# The maximum zone-centre phonon frequency without LO shift and volume per atom of crystals of space group R3m

SevenNet was used to compute the maximum zone-centre phonon frequency without LO shift and volume per atom of 7 crystals of space group R3m with SevenNet-l3i5. The table collects the results. The mean atomic mass is simply worked out from the chemical formula, not from the calculations.

| crystal | mean atomic mass (u) | max. phonon at Γ, no LO shift (cm⁻¹) | volume per atom (Å³) |
|---|---|---|---|
| InBN2 | 38.4 | 1144.0 | 10.8 |
| SrHfO3 | 62.8 | 558.9 | 14.2 |
| HfTaSiC | 99.9 | 548.6 | 14.8 |
| Cd2Sn2C3 | 71.2 | 544.0 | 17.0 |
| V2CoNiSi8 | 37.0 | 476.9 | 13.8 |
| Co2NiMoSi8 | 41.4 | 440.5 | 13.5 |
| Ti3Co8Mo | 59.3 | 373.5 | 12.2 |

Cd2Sn2C3 has the largest volume per atom in the table, at 17.0 Å³. InBN2 has the smallest, at 10.8 Å³. There is a clear trend. A larger volume per atom tends to come with a higher mean atomic mass. A few crystals may break it. Not every crystal fits. V2CoNiSi8 has a larger volume per atom than Ti3Co8Mo, 13.8 Å³ against 12.2 Å³. Yet its mean atomic mass is lower, 37.0 u against 59.3 u.

Whether all of these crystals can be made is a separate question. These calculations do not answer it. Some of the crystals are known only on paper.